The table lists defect formation energy and outward shift of the neighbours for 19 point defects in crystals that contain potassium. All values were calculated with PBEsol in VASP.

<table>
<tr><th>crystal</th><th>crystal structure</th><th>defect</th><th>defect formation energy (eV)</th><th>mean outward shift of neighbours (Å)</th></tr>
<tr><td>CsKCl2</td><td>Cmcm</td><td>Cs-on-K antisite, cell of 32 atoms</td><td>0.3</td><td>0.167</td></tr>
<tr><td>Rb2K3Ba3</td><td>Pmma</td><td>Ba-on-K antisite (next to 3 Ba, 7 K and 4 Rb), cell of 32 atoms</td><td>0.3</td><td>-0.009</td></tr>
<tr><td>KIn9Ni2</td><td>P6/mmm</td><td>In vacancy (next to 8 In and 2 Ni), cell of 23 atoms</td><td>0.6</td><td>-0.061</td></tr>
<tr><td>K2AgBiSb2</td><td>P-4m2</td><td>Ag vacancy, cell of 23 atoms</td><td>0.6</td><td>0.158</td></tr>
<tr><td>KGa3</td><td>I-4m2</td><td>K vacancy (16-fold site), cell of 23 atoms</td><td>0.9</td><td>-0.072</td></tr>
<tr><td>K4NiPtH4</td><td>P4/mmm</td><td>K vacancy (5-fold site), cell of 29 atoms</td><td>1.0</td><td>0.140</td></tr>
<tr><td>K2Hg2BiSb</td><td>P-6m2</td><td>Bi vacancy, cell of 23 atoms</td><td>1.0</td><td>-0.210</td></tr>
<tr><td>KMnAs</td><td>P4/nmm</td><td>K vacancy, cell of 23 atoms</td><td>1.0</td><td>-0.028</td></tr>
<tr><td>K2PdH4</td><td>I4/mmm</td><td>K vacancy, cell of 34 atoms</td><td>1.2</td><td>0.015</td></tr>
<tr><td>KHgAs</td><td>P6_3/mmc</td><td>As vacancy, cell of 23 atoms</td><td>1.4</td><td>-0.065</td></tr>
<tr><td>KMgBi</td><td>P4/nmm</td><td>K vacancy, cell of 23 atoms</td><td>1.7</td><td>-0.026</td></tr>
<tr><td>CsKIBr</td><td>Pmm2</td><td>Br vacancy, +1% biaxial strain in the (100) plane, cell of 31 atoms</td><td>3.9</td><td>0.115</td></tr>
<tr><td>KNbO3</td><td>Amm2</td><td>K vacancy, cell of 29 atoms</td><td>4.5</td><td>0.027</td></tr>
<tr><td>K3NdP2O8</td><td>P2_1/m</td><td>O vacancy (site 6 of 6), cell of 27 atoms</td><td>4.6</td><td>-0.135</td></tr>
<tr><td>K2TaNbO6</td><td>P4/mmm</td><td>O vacancy (next to 2 Nb), cell of 29 atoms</td><td>5.3</td><td>0.176</td></tr>
<tr><td>K3TaNb2O9</td><td>Amm2</td><td>O vacancy (site 4 of 5), cell of 29 atoms</td><td>5.4</td><td>0.182</td></tr>
<tr><td>CsKH2F4</td><td>I422</td><td>Cs vacancy, +1.6% biaxial strain in the (001) plane, cell of 31 atoms</td><td>6.3</td><td>0.019</td></tr>
<tr><td>CsKNiF6</td><td>F-43m</td><td>K vacancy, cell of 35 atoms</td><td>6.5</td><td>0.151</td></tr>
<tr><td>K3NaS2O8</td><td>P-3m1</td><td>S vacancy, cell of 27 atoms</td><td>13.8</td><td>-0.211</td></tr>
</table>

Compare the two ends. The O vacancy in K3TaNb2O9 shows the largest outward shift of the neighbours, 0.182 Å. The S vacancy in K3NaS2O8 shows the smallest outward shift of the neighbours, -0.211 Å. No clear link between defect formation energy and outward shift of the neighbours appears here. Split the table in two. The 3 crystals that contain niobium average 0.128 Å in outward shift of the neighbours, the others -0.003 Å. Neutral defects are considered. Atoms are exchanged with the pure elements when the energies are computed.